For 9 crystals of space group I-42d that contain sulfur, the table gives the mean nearest-neighbour distance and lattice parameter c as calculated with LDA in VASP.

```
crystal  mean nearest-neighbour distance (Å)    c (Å)
Ga2SiS                                  2.37  11.0873
SnS2                                    2.40  10.4535
AgGaS2                                  2.32  10.4320
GeS2                                    2.22   9.2097
CuBS2                                   2.00   8.9786
AuBS2                                   2.06   8.9309
SiS2                                    2.13   8.6506
B2CS                                    1.71   8.1305
Mg2SO                                   2.09   7.1017
```

- In most cases, a crystal with a larger lattice parameter c also has a larger mean nearest-neighbour distance.
- CuBS2 and SiS2 are an exception. With 8.9786 Å against 8.6506 Å, CuBS2 has the larger lattice parameter c, yet its mean nearest-neighbour distance of 2.00 Å is smaller than the 2.13 Å of SiS2.
- The lattice parameter c ranges from 7.1017 Å for Mg2SO to 11.0873 Å for Ga2SiS.
- Down the group, the lattice parameter c rises step by step: SiS2 8.6506 Å, GeS2 9.2097 Å, SnS2 10.4535 Å.